Calculated elastic constant C12, band gap and transverse speed of sound of crystals of three elements

For 10 crystals of three elements I calculated the elastic constant C12, band gap and transverse speed of sound with vdW-DF-cx, using SIESTA, and the following table sets out the results.

| crystal | structure | C12 (GPa) | band gap (eV) | transverse speed of sound (km/s) |
|---|---|---|---|---|
| RbCdSb | P4/nmm | 14 | 0.000 | 1.59 |
| CsCdSb | P4/nmm | 10 | 0.000 | 1.40 |
| KHgCl3 | cubic perovskite | 26 | 0.000 | 1.80 |
| HfSiC2 | P-4m2 | 63 | 0.000 | 2.37 |
| In2SbP | P-4m2 | 24 | 0.000 | 2.11 |
| CsNbSe3 | cubic perovskite | 33 | 0.000 | 2.59 |
| AlGa2Sb3 | I-4m2 | 20 | 0.268 | 2.43 |
| CaMgGe | half-Heusler | 15 | 0.907 | 3.11 |
| LiNbO3 | R3c | 63 | 3.332 | 3.62 |
| InB3N4 | P-43m | 180 | 3.390 | 5.37 |

On the whole, crystals with a larger band gap also have a higher transverse speed of sound, though the rule is not strict. I would point to AlGa2Sb3 and CsNbSe3 as a case that goes against this. Although AlGa2Sb3 has the larger band gap (0.268 eV, compared with 0.000 eV), its transverse speed of sound (2.43 km/s) is lower than that of CsNbSe3 (2.59 km/s).